## Results for crystals that contain cadmium: band gaps

We calculated band gaps for 8 crystals that contain cadmium. The method was SCAN and the program was VASP 6.6.1. The results are collected in the table below. The crystal structures were relaxed beforehand with PBE, a different method from the one used for these values. Keep in mind that the mean atomic mass is fixed by the formula. It is not an outcome of the calculations.

| crystal | structure | mean atomic mass (u) | band gap (eV) |
|---|---|---|---|
| BaCdSb2 | I4/mmm | 123.31 | 0.00 |
| Zr2InCdNi | Cmmm | 93.67 | 0.00 |
| Zn2Cd3HgSe6 | P3m1 | 95.20 | 0.43 |
| MnCdSe2 | R3m | 81.32 | 0.61 |
| CdSe | zinc blende | 95.69 | 0.86 |
| Cd2P3Cl | C2/c | 58.87 | 1.44 |
| MgCdSeS | P3m1 | 61.94 | 1.80 |
| CaCdCo4O8 | F-43m | 36.87 | 1.87 |

Most crystals with a larger band gap have a lower mean atomic mass. This is a tendency, not a strict rule. Not every pair fits. Compare CdSe (band gap 0.86 eV, mean atomic mass 95.69 u) with Zr2InCdNi (band gap 0.00 eV, mean atomic mass 93.67 u). The band gap is larger for CdSe, and yet the mean atomic mass is higher.

These results come from calculations alone. They do not show that all of the crystals can be made, and some have only ever existed on paper.